For 11 films that contain tellurium, PBEsol calculations in GPAW 26.7.0 yield the band gap and electron affinity shown in the table. A prior PBE relaxation fixes the structures used here.

```
crystal            crystal structure    film  band gap (eV)  electron affinity (eV)
SnPbTeSe(11-20)                  R3m   6.7 Å           0.54                    3.89
CdTe(10-10)                 wurtzite  12.1 Å           1.20                    4.17
TeO2(010)                 P2_12_12_1   5.1 Å           2.89                    2.50
Bi2Sb2Te3Se3(010)                 Cm   8.4 Å           0.82                    3.92
GeTe(11-20)                      R3m  12.7 Å           0.72                    4.02
Pb3TeSeS(11-20)                 P3m1   6.6 Å           0.66                    4.04
Na2Te(010)                      Pnma   9.6 Å           1.64                    2.60
MgZn2Te3(11-20)                 P3m1   8.9 Å           1.89                    3.58
GeSnTeSe(11-20)                  R3m  19.1 Å           0.48                    4.22
Ge2Sb2Te5(010)                    Cm  12.2 Å           0.52                    3.99
ZnTe(110)                zinc blende  17.5 Å           1.36                    3.85
```

In general, where the band gap is larger, the electron affinity is smaller. One exception is CdTe(10-10) compared with SnPbTeSe(11-20). Its band gap is larger (1.20 eV against 0.54 eV), while its electron affinity is larger (4.17 eV against 3.89 eV). GeSnTeSe(11-20) has the largest electron affinity in the table, at 4.22 eV, and TeO2(010) the smallest, at 2.50 eV.